Crystals of space group P4mm: net spin moments per atom

The following table gathers calculated net spin moments per atom for 7 crystals of space group P4mm. The calculations were performed in GPAW at the PBE level. The crystal structures had previously been relaxed with PBEsol. The mean atomic mass depends only on the formula and is therefore not a calculated quantity. These results do not show that all of the crystals can be made. Some of them have so far been described only on paper.

| crystal | net moment per atom (μB) | mean atomic mass (u) |
|---|---|---|
| Na2Mn2CS | 0.352 | 33.3 |
| Fe2Co3Pd3 | 1.457 | 76.0 |
| Fe2Co3Ni3 | 1.495 | 58.1 |
| Fe2Co3Pt3 | 1.435 | 109.2 |
| Mn3GaCo3Ge | 1.179 | 60.5 |
| Mn2FeCoNi2Pt2 | 1.680 | 91.5 |
| MnFe2Ni5Pt4 | 1.169 | 103.4 |

No evident connection between the net spin moment per atom and the mean atomic mass emerges from these values. No crystal in the table exceeds Mn2FeCoNi2Pt2 in net spin moment per atom (1.680 μB), and none falls below Na2Mn2CS (0.352 μB). With net spin moments per atom of 1.457 μB and 1.435 μB, Fe2Co3Pd3 and Fe2Co3Pt3 are hardly distinguishable in this respect, yet the mean atomic mass is 76.0 u for the one and 109.2 u for the other. Down the group, the net spin moment per atom decreases steadily: Fe2Co3Ni3 1.495 μB, Fe2Co3Pd3 1.457 μB, Fe2Co3Pt3 1.435 μB.